**Point defects in crystals that contain sulfur: outward shift of the neighbours and gap between filled and empty levels**

For each of 17 point defects in crystals that contain sulfur, the table shows the outward shift of the neighbours and gap between filled and empty levels. These are calculated values (PBE+D3(BJ), VASP).

| crystal | crystal structure | defect | mean outward shift of neighbours (Å) | gap between filled and empty levels (eV) |
|---|---|---|---|---|
| ZrS2 | CdI2 type | S-on-Zr antisite, −4.5% biaxial strain in the (0001) plane, cell of 27 atoms | -0.065 | 0.49 |
| GaIn3Se3S | P3m1 | S-on-Se antisite (site 1 of 3), cell of 32 atoms | -0.029 | 0.47 |
| W3MoSe2S6 | Cm | S-on-Se antisite (next to 3 W), cell of 36 atoms | -0.007 | 0.83 |
| W4Se7S | P3m1 | Se vacancy (site 4 of 7), cell of 35 atoms | -0.079 | 0.78 |
| WMoS4 | P-6m2 | S-on-Mo antisite, cell of 24 atoms | 0.018 | 0.00 |
| GeSnSeS3 | P3m1 | S vacancy (site 3 of 3), cell of 23 atoms | 0.095 | 0.03 |
| Al3Ga5Se6S2 | P3m1 | Se vacancy (site 6 of 6), cell of 47 atoms | -0.379 | 0.59 |
| TiS3 | P2_1/m | Ti vacancy, −1% biaxial strain in the (001) plane, cell of 31 atoms | -0.017 | 0.00 |
| InS | R3m | In vacancy (site 1 of 2), cell of 27 atoms | 0.282 | 0.00 |
| Sn4SeS7 | Cm | Sn vacancy (site 1 of 4), cell of 23 atoms | -0.226 | 0.67 |
| W2Mo2Se3S5 | Pm | S-on-Mo antisite (next to 5 S and 1 Se), cell of 24 atoms | 0.023 | 0.00 |
| Hf2TiS6 | P-3m1 | S vacancy (site 2 of 3), cell of 35 atoms | 0.266 | 0.00 |
| Hf2Se3S | P3m1 | Se-on-S antisite, −2% biaxial strain in the (0001) plane, cell of 24 atoms | 0.027 | 0.00 |
| Sb4SeS5 | Cm | S vacancy (site 2 of 5), cell of 29 atoms | -0.114 | 0.22 |
| W2Mo2Se7S | P3m1 | Se-on-W antisite (next to 6 Se), cell of 36 atoms | 0.130 | 0.00 |
| WMoTeS3 | P3m1 | Te vacancy (next to 3 Mo), cell of 35 atoms | -0.042 | 0.00 |
| Se5S | C2 | S-on-Se antisite (site 2 of 3), cell of 36 atoms | -0.054 | 0.63 |

The outward shift of the neighbours is largest for the In vacancy in InS (0.282 Å) and smallest for the Se vacancy in Al3Ga5Se6S2 (-0.379 Å). The gap between filled and empty levels mostly goes down as the outward shift of the neighbours goes up. The S-on-Se antisite in W3MoSe2S6 and the S vacancy in Sb4SeS5 run the other way. The outward shift of the neighbours of the S-on-Se antisite in W3MoSe2S6, at -0.007 Å, is larger than the -0.114 Å of the S vacancy in Sb4SeS5, yet the gap between filled and empty levels of the S-on-Se antisite in W3MoSe2S6 is larger, at 0.83 eV against 0.22 eV.